Here is what I got for 6 rhodium-doped crystals. The table lists their density of states near the Fermi level and change in volume per atom, all calculated with r2SCAN in VASP.

```
crystal     crystal structure                      defect  DOS within 0.4 eV of the Fermi level (states/eV per atom)  change in volume (%)
Au5Sn                     R32  Rh-doped, cell of 24 atoms                                                        0.4                  -2.1
Ba3ZnRu2O9              P-3m1  Rh-doped, cell of 30 atoms                                                        0.6                   0.2
TiN                 rock salt  Rh-doped, cell of 32 atoms                                                        0.5                   0.6
CoSi2                fluorite  Rh-doped, cell of 24 atoms                                                        0.3                   1.1
FeCo                CsCl type  Rh-doped, cell of 32 atoms                                                        0.5                   1.3
FeCo2Si               Heusler  Rh-doped, cell of 32 atoms                                                        0.4                   1.5
```

Of all the entries, Rh-doped Ba3ZnRu2O9 comes out with the highest density of states near the Fermi level (0.6 states/eV per atom), while the lowest density of states near the Fermi level belongs to Rh-doped CoSi2 (0.3 states/eV per atom). For these entries the change in volume per atom and the density of states near the Fermi level look unrelated, at least without a clear trend one way or the other. I get a mean density of states near the Fermi level of 0.4 states/eV per atom for the 3 crystals that contain cobalt and 0.5 states/eV per atom for all others.